Calculated minimum direct gaps of crystals that contain sulfur

The table below lists the minimum direct gaps of 11 crystals that contain sulfur, as calculated with MS2 in GPAW 26.7.0. All structures had first been relaxed with PBE+D3(BJ), and the calculations were then done on them. The mean atomic mass needs no calculation of this kind, since it follows from the formula alone.

| crystal | structure | minimum direct gap (eV) | mean atomic mass (u) |
|---|---|---|---|
| Ga4Te3S | P3m1 | 0.611 | 87 |
| Bi2S3 | R-3m | 0.672 | 103 |
| Mo2TeSe2S | P3m1 | 0.756 | 85 |
| In2SeS | P6_3mc | 0.910 | 85 |
| ZrHfTiS6 | R3 | 1.177 | 57 |
| WSeS | P3m1 | 1.224 | 98 |
| Al4TeSe2S | P3 | 1.480 | 53 |
| WMoSe2S2 | Pm | 1.484 | 84 |
| WS2 | P6_3/mmc | 1.888 | 83 |
| HfS2 | CdI2 type | 2.014 | 81 |
| Al2SeS | R3m | 2.829 | 41 |

The largest minimum direct gap in the table belongs to Al2SeS, at 2.829 eV, and the smallest to Ga4Te3S, at 0.611 eV. There is a tendency for minimum direct gap and mean atomic mass to run in opposite directions: a larger minimum direct gap generally comes with a lower mean atomic mass. An exception is WMoSe2S2: its minimum direct gap is larger than that of ZrHfTiS6 (1.484 eV against 1.177 eV), yet its mean atomic mass is higher (84 u against 57 u). WSeS and Mo2TeSe2S also run against the tendency. Although the minimum direct gap of WSeS is larger (1.224 eV, compared with 0.756 eV for Mo2TeSe2S), its mean atomic mass is higher, at 98 u as opposed to 85 u. A similar minimum direct gap does not mean a similar mean atomic mass. For Al4TeSe2S the values are 1.480 eV and 53 u, for WMoSe2S2 they are 1.484 eV and 84 u.